# A survey of crystals of space group Fm-3m: computed maximum zone-centre phonon frequency without LO shift and density

Gathered in the table are 10 crystals of space group Fm-3m, together with their maximum zone-centre phonon frequency without LO shift and density as calculated with UPET 0.3.1 using PET-OMAD-S.

```
crystal	max. phonon at Γ, no LO shift (cm⁻¹)	density (g/cm³)
CaMoPb2O6	824.12	7.646
Zr3PbO4F6	642.02	6.766
Ba2TiSnO6	736.10	6.713
Sr6BiSbN2	412.34	5.376
Cd3WS6	469.46	5.206
BaCaTi2O6	798.49	5.119
Cs2SnI6	159.87	4.961
Cs2PdBr6	256.58	4.796
Cs2LiSbI6	196.63	4.689
Rb2PbCl6	265.84	3.691
```

Taken together, the entries show the density growing with the maximum zone-centre phonon frequency without LO shift in most cases, so that a higher maximum zone-centre phonon frequency without LO shift mostly goes with a higher density. One pair that goes against it is Rb2PbCl6 and Cs2SnI6. Although Rb2PbCl6 has the higher maximum zone-centre phonon frequency without LO shift, 265.84 cm⁻¹ compared with 159.87 cm⁻¹, its density of 3.691 g/cm³ is lower than the 4.961 g/cm³ of Cs2SnI6. A similar exception appears for BaCaTi2O6 and Zr3PbO4F6. Here BaCaTi2O6 shows the higher maximum zone-centre phonon frequency without LO shift (798.49 cm⁻¹ versus 642.02 cm⁻¹), and yet the density of BaCaTi2O6, 5.119 g/cm³, is lower than the 6.766 g/cm³ obtained for Zr3PbO4F6. The 4 crystals that contain oxygen have a mean density of 6.561 g/cm³, compared with 4.787 g/cm³ for the remainder. Whether all of these crystals can be made is not something calculations of this kind can settle, and some of them exist only on paper.